Below are 12 crystals of space group P-43m that contain arsenic with their lattice parameter a and elastic constant C12, each calculated with PET-MAD-S 1.6 using UPET.

| crystal | a (Å) | C12 (GPa) |
|---|---|---|
| In4AsN3 | 5.273 | 88.20 |
| Al4Sb3As | 6.059 | 41.01 |
| Al4AsP3 | 5.526 | 56.05 |
| Y4As2Te3 | 6.967 | 31.83 |
| In4SbAs3 | 6.212 | 42.09 |
| GaAl3As4 | 5.680 | 48.92 |
| InB3As4 | 5.153 | 67.55 |
| Zn3As2P4 | 5.635 | 54.28 |
| Al3SbAs4 | 5.870 | 50.49 |
| Ga4Sb3As | 6.023 | 37.97 |
| B4SbAs3 | 4.909 | 68.58 |
| In4As3P | 6.053 | 47.06 |

The elastic constant C12 ranges from 31.83 GPa for Y4As2Te3 to 88.20 GPa for In4AsN3. Where the lattice parameter a is larger, the elastic constant C12 is mostly lower. Compare In4SbAs3 and Ga4Sb3As: the lattice parameter a is 6.212 Å against 6.023 Å, the elastic constant C12 42.09 GPa against 37.97 GPa, so In4SbAs3 combines a larger lattice parameter a with an elastic constant C12 that is higher.